The table lists the band gaps of 6 crystals of space group P4/nmm that contain phosphorus, calculated with PBEsol in GPAW 26.7.0. We take the crystal structures from an earlier relaxation with PBE. We obtain the mean atomic mass from the formula, not from the calculations.

| crystal | band gap (eV) | mean atomic mass (u) |
|---|---|---|
| LiBeP | 1.068 | 16 |
| LiMgP | 1.482 | 21 |
| NbPO5 | 3.191 | 29 |
| LiFeP | 0.000 | 31 |
| LiNiP | 0.000 | 32 |
| MnCuP | 0.000 | 50 |

The mean atomic mass and the band gap largely move in opposite directions. NbPO5 and LiBeP go against this tendency: NbPO5 has the higher mean atomic mass (29 u against 16 u), yet its band gap is larger (3.191 eV against 1.068 eV).